Table of density of states near the Fermi level and net spin moment per atom for crystals of two elements

I calculated the density of states near the Fermi level and net spin moment per atom of 14 crystals of two elements with r2SCAN+rVV10, using VASP, and the values are collected in the table below.

\begin{tabular}{lrrr}
\hline
crystal & structure & DOS within 0.2 eV of the Fermi level (states/eV per atom) & net moment per atom (μB) \\
\hline
Mn3Pt & Cu3Au type & 0.71 & 3.057 \\
MnAg & CsCl type & 0.46 & 2.148 \\
Mn3Si & Cu3Au type & 0.84 & 1.822 \\
Co2Pd & I4/mmm & 0.78 & 1.382 \\
MnAl & P4/mmm & 0.51 & 1.315 \\
CoMo & CsCl type & 0.76 & 1.268 \\
MnPd3 & Cu3Au type & 0.77 & 1.245 \\
MnPt3 & Cu3Au type & 0.70 & 1.156 \\
TaCo & WC type & 0.93 & 0.679 \\
Ni3Pt & Cu3Au type & 1.24 & 0.676 \\
VGe3 & Pm-3n & 0.51 & 0.491 \\
TiCo & CsCl type & 0.61 & 0.446 \\
VO2 & fluorite & 0.60 & 0.333 \\
GaNi3 & Cu3Au type & 0.60 & 0.232 \\
\hline
\end{tabular}

Density of states near the Fermi level and net spin moment per atom don't seem to be connected here in any obvious way.